Results for films with (010) faces that contain oxygen: ionisation energy and mean nearest-neighbour distance

The table below lists the ionisation energy and mean nearest-neighbour distance of 13 films with (010) faces that contain oxygen, calculated with PBEsol in VASP 6.6.1.

| crystal | crystal structure | film | ionisation energy (eV) | mean nearest-neighbour distance (Å) |
|---|---|---|---|---|
| CaCdS2O8(010) | Amm2 | 10.4 Å | 7.6 | 1.62 |
| TiGeO4(010) | Cmmm | 9.6 Å | 7.5 | 1.88 |
| GeSnO4(010) | Cmmm | 16.4 Å | 7.3 | 1.93 |
| YNbO4(010) | P2/c | 10.8 Å | 7.1 | 1.93 |
| In2SiSnO7(010) | Cm | 13.3 Å | 7.0 | 1.84 |
| Ta2O5(010) | Pmmn | 6.5 Å | 5.6 | 1.93 |
| MgCd3O4(010) | Amm2 | 8.7 Å | 5.4 | 2.05 |
| Mg4ZnO5(010) | Immm | 4.2 Å | 5.1 | 2.10 |
| ScInCu2O4(010) | C2/m | 6.5 Å | 4.7 | 1.88 |
| HfO2(010) | – | 8 Å, Hf at the surface | 3.7 | 2.00 |
| ZrO2(010) | P2_1/c | 10.4 Å | 3.6 | 2.04 |
| BaSnO2(010) | P2_1/c | 16.4 Å | 3.5 | 2.22 |
| RbO(010) | Immm | 11.9 Å | 2.5 | 2.12 |

The ionisation energy was highest for CaCdS2O8(010) (7.6 eV) and lowest for RbO(010) (2.5 eV). The mean nearest-neighbour distance and the ionisation energy mostly moved in opposite directions: where the mean nearest-neighbour distance was larger, the ionisation energy was usually lower. Comparing GeSnO4(010) with ScInCu2O4(010) gave an exception. GeSnO4(010) had a larger mean nearest-neighbour distance, 1.93 Å against 1.88 Å, and still an ionisation energy that was higher, 7.3 eV against 4.7 eV. MgCd3O4(010) and HfO2(010) also went against the trend: MgCd3O4(010) had the larger mean nearest-neighbour distance (2.05 Å against 2.00 Å), yet its ionisation energy was higher than that of HfO2(010) (5.4 eV against 3.7 eV). A similar mean nearest-neighbour distance did not mean a similar ionisation energy: Mg4ZnO5(010) had 2.10 Å and 5.1 eV, RbO(010) had 2.12 Å and 2.5 eV.